**Crystals of the Cu3Au type, calculated volume per atom, degree of spin polarisation near the Fermi level and net spin moment per atom**

Set: 16 crystals of the Cu3Au type. Quantities: volume per atom, degree of spin polarisation near the Fermi level and net spin moment per atom. Source: PBEsol calculations in Quantum ESPRESSO.

```
crystal  volume per atom (Å³)  degree of spin polarisation (%)  net moment per atom (μB)
CrAu3                   16.51                             5.36                      1.14
MnPt3                   14.48                            28.92                      1.05
VPt3                    14.43                            72.12                      0.31
VPd3                    14.16                            90.23                      0.30
CoPt3                   14.01                            41.21                      0.74
MnAl3                   13.88                            37.56                      0.50
V3Zn                    12.98                             2.05                      0.08
Fe3Au                   12.76                            69.74                      1.95
Co3Au                   12.13                            74.53                      1.32
TaFe3                   11.93                            36.55                      0.75
Co3Pd                   11.61                            73.65                      1.41
CoCu3                   11.09                            71.75                      0.31
Co3Mo                   11.07                             2.80                      0.12
AlCo3                   11.00                            85.05                      0.97
Fe3Ni                   10.87                             5.92                      1.63
CoNi3                   10.39                            79.47                      0.92
```

Of all entries, CrAu3 shows the largest volume per atom, 16.51 Å³. At the other end is CoNi3, with 10.39 Å³. The degree of spin polarisation near the Fermi level gives no useful guide to the volume per atom for these crystals.